## The surface energy and mean nearest-neighbour distance of films with (11-20) faces

Here the calculated surface energy and mean nearest-neighbour distance are shown for 8 films with (11-20) faces. The values come from PET-OMat-S+D3(BJ) calculations carried out in UPET 0.3.1.

| crystal | crystal structure | film | surface energy (J/m²) | mean nearest-neighbour distance (Å) |
|---|---|---|---|---|
| AlAs(11-20) | wurtzite | 10.0 Å | 0.9 | 2.439 |
| NaSbTe2(11-20) | R-3m | 4.4 Å | 0.4 | 2.867 |
| Zn2TeSe(11-20) | R3m | 4.1 Å | 0.4 | 2.450 |
| ScGaInN3(11-20) | P3m1 | 9.5 Å | 2.2 | 2.065 |
| AlGaO3(11-20) | R3c | 7.4 Å | 1.9 | 1.853 |
| GaInSbAs(11-20) | R3m | 10.8 Å | 0.7 | 2.553 |
| Mg3HgTe2S2(11-20) | P3m1 | 8.6 Å | 0.4 | 2.517 |
| Ca2TeSe(11-20) | R3m | 9.5 Å | 0.5 | 2.825 |

- Taken together, the 3 crystals in the table that contain gallium have a mean surface energy of 1.6 J/m². For the other crystals, the mean is 0.5 J/m².
- Across most of the table, the crystals with a higher surface energy are the ones with a smaller mean nearest-neighbour distance.
- One exception is GaInSbAs(11-20) compared with Zn2TeSe(11-20): its surface energy is higher, 0.7 J/m² against 0.4 J/m², but its mean nearest-neighbour distance of 2.553 Å is larger than the 2.450 Å of Zn2TeSe(11-20).